Table of effective electron mass and minimum direct gap for crystals that contain gallium

This table holds 15 crystals that contain gallium. For each one it gives the effective electron mass and minimum direct gap, as calculated with r2SCAN in VASP.

| crystal | structure | electron mass (mₑ) | minimum direct gap (eV) |
|---|---|---|---|
| Ga5In2As7 | Cm | 0.03 | 0.511 |
| AlGa2InSb4 | Pmm2 | 0.03 | 0.527 |
| AlGaIn2As4 | Cm | 0.05 | 0.694 |
| Ga2AgAsSe2 | I-4m2 | 0.06 | 0.330 |
| Ga8As5P3 | P2 | 0.08 | 1.436 |
| Zn2GaAgSe4 | I-42m | 0.11 | 1.250 |
| Al4GaInAs6 | C222 | 0.12 | 1.715 |
| Al3Ga3Sb4As2 | Pmm2 | 0.13 | 0.686 |
| Ga5P4N | Imm2 | 0.13 | 0.675 |
| Ga5InN6 | P2/m | 0.22 | 1.151 |
| MgZnGa2In2O8 | Pm | 0.25 | 2.218 |
| Al5GaN6 | P-6m2 | 0.35 | 3.216 |
| Lu2AlGaO6 | Cm | 0.38 | 3.877 |
| Al3GaS6 | Cm | 0.48 | 2.197 |
| Ga7Te10 | R32 | 0.75 | 1.190 |

The table shows a trend. When the effective electron mass is larger, the minimum direct gap is mostly larger too. MgZnGa2In2O8 and Ga7Te10 are a counterexample. With 0.75 mₑ against 0.25 mₑ, Ga7Te10 has the larger effective electron mass. But its minimum direct gap is smaller: 1.190 eV, against 2.218 eV for MgZnGa2In2O8.

The same happens with Al3Ga3Sb4As2 and Ga8As5P3. Here Al3Ga3Sb4As2 has the larger effective electron mass (0.13 mₑ, while Ga8As5P3 has 0.08 mₑ). Still, Al3Ga3Sb4As2 has the smaller minimum direct gap: 0.686 eV against 1.436 eV. The effective electron mass averages 0.08 mₑ over the 6 crystals that contain arsenic. Over the other crystals it averages 0.30 mₑ.